Computed density of states near the Fermi level and mean nearest-neighbour distance, sheets that contain sulfur

Included here are 8 sheets that contain sulfur, each with its density of states near the Fermi level and mean nearest-neighbour distance. The calculations were carried out in VASP at the r2SCAN+D3(BJ) level.

| crystal | form | DOS within 0.2 eV of the Fermi level (states/eV per atom) | mean nearest-neighbour distance (Å) |
|---|---|---|---|
| VWMoS6 | 2 layers | 0.372 | 2.370 |
| Nb2PdS6 | 2 layers | 0.145 | 2.399 |
| NbW3S8 | 2 layers | 0.291 | 2.410 |
| TiTaSnS6 | single layer | 0.195 | 2.426 |
| TaS2 | parallel, S over a hollow | 0.753 | 2.468 |
| TaSnS4 | single layer | 0.419 | 2.488 |
| TaSeS | single layer | 0.787 | 2.511 |
| NbWTe2S2 | 2 layers | 0.580 | 2.525 |

The highest density of states near the Fermi level in the table belongs to TaSeS (0.787 states/eV per atom), and the lowest to Nb2PdS6 (0.145 states/eV per atom). Sorting the table by mean nearest-neighbour distance shows that the density of states near the Fermi level is mostly higher where the mean nearest-neighbour distance is larger, though not in every case. The trend does not hold for TiTaSnS6 and VWMoS6. Although TiTaSnS6 has the larger mean nearest-neighbour distance of the two (2.426 Å versus 2.370 Å), its density of states near the Fermi level of 0.195 states/eV per atom is lower than that of VWMoS6 (0.372 states/eV per atom).